**Films that contain oxygen: ionisation energy and surface energy**

Calculated values of ionisation energy and surface energy for 11 films that contain oxygen follow. All runs used PBEsol in VASP 6.6.1.

| crystal | crystal structure | film | ionisation energy (eV) | surface energy (J/m²) |
|---|---|---|---|---|
| GeO2(0001) | P3_221 | 9.5 Å | 8.253 | 0.7 |
| NbNO(001) | P2_1/c | 7.6 Å | 6.883 | 1.6 |
| Sr2TiO4(100) | I4/mmm | 5.8 Å | 3.894 | 1.1 |
| AlGaO3(11-20) | R3m | 6.2 Å | 6.839 | 1.5 |
| In2O3(0001) | R-3c | 19.3 Å | 6.411 | 1.2 |
| SiGeO4(110) | C222_1 | 10.0 Å | 8.086 | 1.1 |
| BaSeO3(100) | P2_1/m | 8.9 Å | 5.071 | 0.5 |
| NbCoO4(100) | C2/m | 5.8 Å | 7.008 | 1.0 |
| NaNO2(010) | Imm2 | 5.4 Å | 6.359 | 0.3 |
| In2CuAuO4(010) | C2/m | 6.6 Å | 4.766 | 0.9 |
| WO3(11-20) | P6/mmm | 8.6 Å | 6.867 | 1.3 |

Across these entries, surface energy and ionisation energy vary without a clear connection. The highest surface energy belongs to NbNO(001), the lowest to NaNO2(010).